Below are formation energy and band gap of 9 crystals that contain magnesium. None of the values is measured. They were computed in Quantum ESPRESSO 7.5 with PBEsol. The mean atomic mass is not a calculated result. It follows from the formula.

| crystal | mean atomic mass (u) | formation energy (eV/atom) | band gap (eV) |
|---|---|---|---|
| Mg4H5F3 (Imm2) | 13 | -1.443 | 4.2 |
| Mg3BeO4 (P3m1) | 18 | -2.588 | 3.9 |
| LiMg5O3F5 (R3m) | 19 | -3.038 | 4.0 |
| Mg2P2O7 (C2/m) | 20 | -2.630 | 5.4 |
| MgZnSiGeO6 (R3) | 29 | -2.250 | 3.6 |
| Mg3Zn3P4 (P-43m) | 39 | -0.253 | 0.8 |
| MgZn4Cd3O8 (Pm) | 47 | -1.413 | 0.3 |
| Mg2ZnCdSe4 (P4mm) | 68 | -0.821 | 0.0 |
| MgSb2 (I4/mmm) | 89 | -0.046 | 0.0 |

Sorting by mean atomic mass roughly reverses the order by band gap. The crystals with a higher mean atomic mass mostly show a smaller band gap. The trend fails for Mg2P2O7 and Mg3BeO4. By mean atomic mass, Mg2P2O7 is ahead: 20 u against 18 u. By band gap, the result is larger for Mg2P2O7: 5.4 eV against 3.9 eV. The 4 crystals that contain zinc have a mean band gap of 1.2 eV. The others average 3.5 eV.